**Work function, density of states near the Fermi level and mean nearest-neighbour distance for films with (001) faces**

Below are 15 films with (001) faces with their work function, density of states near the Fermi level and mean nearest-neighbour distance. Each value was computed in Quantum ESPRESSO at the PBE level.

```
crystal	crystal structure	film	work function (eV)	DOS within 0.2 eV of the Fermi level (states/eV per atom)	mean nearest-neighbour distance (Å)
Sr2VO4(001)	I4/mmm	12.8 Å	1.9	0.37	2.125
Zr3CN2(001)	Immm	9.9 Å	2.6	0.43	2.238
YO(001)	rock salt	9.6 Å	3.2	0.45	2.321
HfVGa(001)	–	7 Å, Ga at the surface	3.5	0.67	2.659
Ta2NbC3(001)	–	13 Å, Nb at the surface	3.6	0.30	2.187
HfP(001)	rock salt	7.9 Å	3.6	0.45	2.532
TiAl4(001)	C2/m	10.2 Å	3.8	0.64	2.718
In2AuSn2(001)	C2/m	19.1 Å	4.0	0.50	2.977
Ta2NbSi3Ge3(001)	C2	13.4 Å	4.3	0.65	2.601
Ni3Au2Sn2(001)	C2/m	15.1 Å	4.4	0.73	2.570
Cu(001)	fcc	9.1 Å	4.5	0.29	2.534
Tc(001)	fcc	15.5 Å	4.5	1.16	2.680
V2B3(001)	Cmcm	7.5 Å	4.7	0.41	1.924
W2MoSi6(001)	Immm	9.7 Å	4.9	0.51	2.572
MnP(001)	Pnma	8.8 Å	4.9	0.63	2.274
```

In most cases, where the mean nearest-neighbour distance is larger, the density of states near the Fermi level is higher. Compare In2AuSn2(001) and Ni3Au2Sn2(001). In2AuSn2(001) has the larger mean nearest-neighbour distance, 2.977 Å against 2.570 Å. Its density of states near the Fermi level, 0.50 states/eV per atom, is still lower than the 0.73 states/eV per atom of Ni3Au2Sn2(001). One more exception concerns Cu(001) and Zr3CN2(001). The mean nearest-neighbour distance is 2.534 Å for Cu(001) and 2.238 Å for Zr3CN2(001), so it is larger for Cu(001). The density of states near the Fermi level is 0.29 states/eV per atom for Cu(001) and 0.43 states/eV per atom for Zr3CN2(001). So Cu(001) has the lower density of states near the Fermi level here as well. Of all entries, In2AuSn2(001) shows the largest mean nearest-neighbour distance, 2.977 Å. At the other end is V2B3(001), with 1.924 Å. Mean nearest-neighbour distance: 2.659 Å for HfVGa(001), 2.680 Å for Tc(001). Density of states near the Fermi level: 0.67 states/eV per atom and 1.16 states/eV per atom. Close in the first, clearly apart in the second.